### Computed surface energy and mean nearest-neighbour distance for a set of films with (010) faces

This table contains calculated surface energy and mean nearest-neighbour distance for 7 films with (010) faces. Method: PET-OMat-S. Code: UPET.

| crystal | crystal structure | film | surface energy (J/m²) | mean nearest-neighbour distance (Å) |
|---|---|---|---|---|
| Ga3AlAs4(010) | Cm | 4.1 Å | 0.454 | 2.426 |
| Zr2NbN3(010) | Immm | 6.8 Å | 1.054 | 2.211 |
| Al3Cu2Ir(010) | Cmmm | 18.8 Å | 1.112 | 2.587 |
| Pt2SiGe(010) | P2_1/m | 5.5 Å | 1.163 | 2.426 |
| ZrGa2(010) | Cmmm | 6.4 Å | 1.184 | 2.849 |
| FeNi(010) | Cmmm | 16.1 Å | 2.365 | 2.487 |
| NbW2(010) | Fmmm | 4.6 Å | 2.764 | 2.622 |

Crystals with a higher surface energy tend to have a larger mean nearest-neighbour distance. A deviation: Zr2NbN3(010) has surface energy 1.054 J/m² and mean nearest-neighbour distance 2.211 Å, while Ga3AlAs4(010) has surface energy 0.454 J/m² and mean nearest-neighbour distance 2.426 Å. Although the surface energy of Zr2NbN3(010) is higher, its mean nearest-neighbour distance is smaller. ZrGa2(010) has the largest mean nearest-neighbour distance in the table, 2.849 Å. The smallest is that of Zr2NbN3(010), 2.211 Å.